Calculated densities of states near the Fermi level for crystals that contain silicon

For 17 crystals that contain silicon I calculated the densities of states near the Fermi level with RPBE, using SIESTA 5.4.2. The results are in the table. The structures were not relaxed in these runs, as that had already been done with PBE. The mean atomic mass did not need a calculation and simply followed from the chemical formula.

| crystal | mean atomic mass (u) | DOS within 0.2 eV of the Fermi level (states/eV per atom) |
|---|---|---|
| La3Si2 (P4/mbm) | 94.58 | 1.10 |
| Ni2RuSi6 (Immm) | 43.00 | 0.24 |
| CoNiIrSi6 (I4mm) | 53.15 | 0.29 |
| Ni2SiGe (P2_1/m) | 54.53 | 0.29 |
| LaNi2SiSn (I4mm) | 80.62 | 0.77 |
| Si3GeC6 (Cm) | 22.90 | 0.16 |
| Ti3Co2NiSi3 (Amm2) | 44.93 | 0.78 |
| Si9C (R3m) | 26.48 | 0.04 |
| TiNiSi4 (R-3m) | 36.48 | 0.36 |
| SiSn (I-4m2) | 73.40 | 0.41 |
| LaNi2SiBi (I4mm) | 98.67 | 0.61 |
| CoNiRuSi6 (I4mm) | 43.02 | 0.40 |
| NbReSi (P-62m) | 102.40 | 0.69 |
| LaNi2SiPb (I4mm) | 98.32 | 0.80 |
| CoNiPtSi6 (I4mm) | 53.47 | 0.17 |
| Si3Ge5Sn2 (R3m) | 68.48 | 0.05 |
| SiC (rock salt) | 20.05 | 0.16 |

In terms of density of states near the Fermi level, La3Si2 was at the top with 1.10 states/eV per atom and Si9C at the bottom with 0.04 states/eV per atom. There was a general tendency for a higher density of states near the Fermi level to go with a higher mean atomic mass. TiNiSi4 and Si3Ge5Sn2 did not fit this. The density of states near the Fermi level of TiNiSi4 was higher (0.36 states/eV per atom against 0.05 states/eV per atom), but its mean atomic mass was lower, 36.48 u against 68.48 u. The comparison of Ti3Co2NiSi3 with SiSn was one more case that did not follow the trend. The density of states near the Fermi level was higher for Ti3Co2NiSi3, at 0.78 states/eV per atom compared with 0.41 states/eV per atom for SiSn, yet the mean atomic mass of Ti3Co2NiSi3 was lower, at 44.93 u compared with 73.40 u. LaNi2SiSn and Ti3Co2NiSi3 had nearly the same density of states near the Fermi level (0.77 states/eV per atom and 0.78 states/eV per atom) but clearly different mean atomic mass: 80.62 u against 44.93 u. I split the table into the 4 crystals that contain lanthanum and the remainder. The mean density of states near the Fermi level was 0.82 states/eV per atom for the first group and 0.31 states/eV per atom for the second.